The gap between filled and empty levels, defect formation energy and maximum shift of a host atom given here for 17 point defects in crystals that contain magnesium are computed values. They come from r2SCAN calculations carried out with the unnamed plane-wave code.

| crystal | crystal structure | defect | gap between filled and empty levels (eV) | defect formation energy (eV) | max. shift of a host atom (Å) |
|---|---|---|---|---|---|
| MgIn2O4 | spinel | Mg vacancy, cell of 27 atoms | 0.302 | 9.5 | 0.19 |
| MgZnO2 | P3m1 | O vacancy (site 1 of 6), cell of 47 atoms | 0.602 | 7.3 | 0.02 |
| Mg5Zn2O7 | C2/m | O vacancy (next to 3 Mg and 3 Zn), cell of 55 atoms | 2.864 | 5.7 | 0.41 |
| MgSnO2 | P2_1/m | O vacancy (next to 3 Mg and 1 Sn), cell of 31 atoms | 0.792 | 5.6 | 0.61 |
| La4MgS6O | P6_3mc | Mg-on-La antisite (10-fold site), cell of 24 atoms | 0.000 | 4.8 | 0.33 |
| Mg5Cd2O7 | C2/m | O vacancy (site 4 of 4), cell of 41 atoms | 2.533 | 4.7 | 0.73 |
| MgZn5O6 | Cm | O vacancy (site 6 of 6), cell of 35 atoms | 2.139 | 4.6 | 0.22 |
| MgZnSn2O6 | R3 | Zn-on-Sn antisite (site 2 of 2), cell of 40 atoms | 0.119 | 4.4 | 0.07 |
| Mg3Zn5O8 | Cm | O vacancy (site 4 of 6), cell of 31 atoms | 2.335 | 4.2 | 0.22 |
| MgIn2S4 | spinel | S vacancy, cell of 27 atoms | 1.557 | 3.2 | 1.20 |
| Ba2MgP2 | Ibam | Mg vacancy, cell of 29 atoms | 0.000 | 3.0 | 0.52 |
| Mg3Zn2O5 | I4/mmm | Zn-on-Mg antisite (site 2 of 2), cell of 50 atoms | 2.824 | 2.8 | 0.03 |
| MgZn6Te7 | R3m | Zn vacancy (site 2 of 6), cell of 41 atoms | 0.000 | 2.8 | 0.22 |
| MgO | rock salt | F interstitial, cell of 55 atoms | 2.260 | 2.4 | 0.80 |
| Mg3Pb4Se4S3 | R3m | Pb vacancy (site 1 of 4), cell of 41 atoms | 0.000 | 1.9 | 0.16 |
| MgIn4HgS8 | F-43m | S vacancy (next to 1 Hg and 3 In), cell of 27 atoms | 1.853 | 1.6 | 1.53 |
| Mg2ZnCdO4 | Cm | Cd-on-Zn antisite (site 2 of 2), cell of 32 atoms | 1.919 | 0.8 | 0.10 |

Within this set, the defect formation energy does not follow the maximum shift of a host atom in any evident way. 12 crystals in the table contain oxygen. Their mean defect formation energy is 4.7 eV. The remaining crystals average 2.5 eV. Of all crystals listed, the Mg vacancy in MgIn2O4 has the highest defect formation energy (9.5 eV). The Cd-on-Zn antisite in Mg2ZnCdO4 has the lowest defect formation energy (0.8 eV). The defects considered here carry no charge. Atoms removed or added are exchanged with the pure elements.